**Table of densities of states near the Fermi level for crystals that contain titanium**

The densities of states near the Fermi level shown here for 13 crystals that contain titanium come from LDA calculations run in VASP. The mean atomic mass isn't a calculated result. It follows directly from the formula.

```
crystal             DOS within 0.2 eV of the Fermi level (states/eV per atom)  mean atomic mass (u)
Ti5Nb3 (Pm)                                                               1.2                 64.76
Ti3Co3Si2Ge (P-6)                                                         0.8                 49.91
ZrTi2MoSi4 (Pmm2)                                                         0.7                 49.41
Ti2SiGe (Cmmm)                                                            0.6                 49.11
Ti2TaRu3 (P4/mmm)                                                         0.5                 96.65
TiTaAl4 (Amm2)                                                            0.4                 56.12
TiAl2Pt (P4/mmm)                                                          0.4                 74.23
TiSi2 (Fddd)                                                              0.4                 34.68
ZrTiN2 (P-6m2)                                                            0.3                 41.78
HfTiN2 (P-6m2)                                                            0.3                 63.59
HfTiNb2C2N2 (P3m1)                                                        0.2                 58.03
Ti4TaC5 (I4/mmm)                                                          0.2                 43.25
Sr2TiTaO6 (P4/mmm)                                                        0.2                 50.01
```

Sorting by mean atomic mass doesn't bring the density of states near the Fermi level into any clear order here. The mean density of states near the Fermi level is 0.3 states/eV per atom across the 3 crystals that contain nitrogen, compared with 0.5 states/eV per atom across the others.